Using PBE in FLEUR MaX-R8.1, we computed the Fermi velocity and density of states near the Fermi level of 10 crystals of space group Cmmm that contain molybdenum. The table summarizes what came out. Before these calculations, all structures had been relaxed with PBEsol.

| crystal | mean Fermi velocity (×10⁵ m/s) | DOS within 0.2 eV of the Fermi level (states/eV per atom) |
|---|---|---|
| AlCo2Mo | 2.81 | 0.8 |
| TaMo3 | 7.14 | 0.5 |
| Co2WMo | 4.97 | 0.6 |
| NbCo2Mo | 4.11 | 0.9 |
| TiNbMo2 | 3.95 | 1.0 |
| WMo | 7.77 | 0.5 |
| TiMo | 4.64 | 1.1 |
| TaMo | 6.98 | 0.7 |
| TiMo3 | 4.56 | 0.9 |
| TaCo2Mo | 4.01 | 0.9 |

The table shows an inverse tendency between density of states near the Fermi level and Fermi velocity. A higher density of states near the Fermi level mostly comes with a lower Fermi velocity. TiMo and AlCo2Mo go against this tendency. The density of states near the Fermi level of TiMo (1.1 states/eV per atom) is higher than that of AlCo2Mo (0.8 states/eV per atom), yet its Fermi velocity (4.64 ×10⁵ m/s) is higher than the Fermi velocity of AlCo2Mo (2.81 ×10⁵ m/s).

The Fermi velocity spans a range from 2.81 ×10⁵ m/s for AlCo2Mo up to 7.77 ×10⁵ m/s for WMo. The mean Fermi velocity is 3.98 ×10⁵ m/s among the 4 crystals that contain cobalt and 5.84 ×10⁵ m/s among those that do not.